Here we compare 9 crystals of space group P4/mmm in terms of their formation energy, volume per atom and density. The values were computed with PBEsol, using GPAW 26.7.0. The mean atomic mass column needs no calculation, since it is fixed by the formula of each crystal.

<table>
<tr><th>crystal</th><th>formation energy (eV/atom)</th><th>volume per atom (Å³)</th><th>mean atomic mass (u)</th><th>density (g/cm³)</th></tr>
<tr><td>BaSrGe2O6</td><td>-2.263</td><td>11.57</td><td>46.62</td><td>6.69</td></tr>
<tr><td>CuScO2</td><td>-1.876</td><td>10.29</td><td>35.12</td><td>5.67</td></tr>
<tr><td>Cs2HgGeBr6</td><td>-1.226</td><td>33.42</td><td>101.85</td><td>5.06</td></tr>
<tr><td>Ca3BN3</td><td>-1.141</td><td>14.33</td><td>24.72</td><td>2.86</td></tr>
<tr><td>Y2InPdSn4</td><td>-0.608</td><td>22.79</td><td>109.24</td><td>7.96</td></tr>
<tr><td>MnFePt6</td><td>-0.237</td><td>14.50</td><td>160.16</td><td>18.34</td></tr>
<tr><td>Al6AuSn</td><td>-0.001</td><td>17.59</td><td>59.70</td><td>5.64</td></tr>
<tr><td>InTlBi2</td><td>0.014</td><td>29.14</td><td>184.29</td><td>10.50</td></tr>
<tr><td>LiSc</td><td>0.264</td><td>21.41</td><td>25.95</td><td>2.01</td></tr>
</table>

As a rule, crystals with a higher density also tend to have a higher mean atomic mass, though the tendency is not strict. A counterexample is provided by BaSrGe2O6 and Cs2HgGeBr6. With a density of 6.69 g/cm³, BaSrGe2O6 lies above Cs2HgGeBr6 at 5.06 g/cm³, but its mean atomic mass, at 46.62 u, is lower than the 101.85 u found for Cs2HgGeBr6.

One might expect the crystal with heavier atoms to be the denser one. For Cs2HgGeBr6 and BaSrGe2O6 this is not so, because the volume per atom of Cs2HgGeBr6, 33.42 Å³, is enough above that of BaSrGe2O6, 11.57 Å³, to make Cs2HgGeBr6 the less dense. In this set, no crystal exceeds MnFePt6 in density (18.34 g/cm³), and none falls below LiSc (2.01 g/cm³).